Using the unnamed code with PBEsol, distance to the site's neighbours, density of states near the Fermi level and change in volume per atom were calculated for 8 point defects in crystals that contain phosphorus. The table gives the results.

| crystal | crystal structure | defect | mean distance to neighbours (Å) | DOS within 0.4 eV of the Fermi level (states/eV per atom) | change in volume (%) |
|---|---|---|---|---|---|
| MoP | P6_3/mmc | 6.25% C | 2.2881 | 0.424 | -1.613 |
| Mn2CoNiP2 | P2_1/m | 25% Fe | 2.5821 | 0.648 | -1.091 |
| InP | rock salt | C-doped, cell of 32 atoms | 2.5101 | 0.422 | -0.872 |
| ZrRuP | Pnma | 12.5% Hf | 2.8371 | 0.545 | -0.182 |
| MoP2 | Cmc2_1 | Ti-doped, cell of 36 atoms | 2.4859 | 0.227 | 0.378 |
| Mo3P2C | R32 | 8.33% Ta | 2.3973 | 0.406 | 0.830 |
| Sn3P2N2 | P2_1/m | S-doped, cell of 28 atoms | 2.7741 | 0.129 | 1.157 |
| Ba2Ag2BiP | P-6m2 | 25% Cs | 3.9336 | 0.206 | 5.755 |

Between S-doped Sn3P2N2 (0.129 states/eV per atom) and Mn2CoNiP2 with 25% Fe (0.648 states/eV per atom) lies the whole spread of density of states near the Fermi level in this table. Broadly, where the density of states near the Fermi level is higher, the change in volume per atom is smaller. Not every pair fits. Mn2CoNiP2 with 25% Fe has 0.648 states/eV per atom for the density of states near the Fermi level and MoP with 6.25% C has 0.424 states/eV per atom, but the change in volume per atom of Mn2CoNiP2 with 25% Fe (-1.091 %) is larger than that of MoP with 6.25% C (-1.613 %).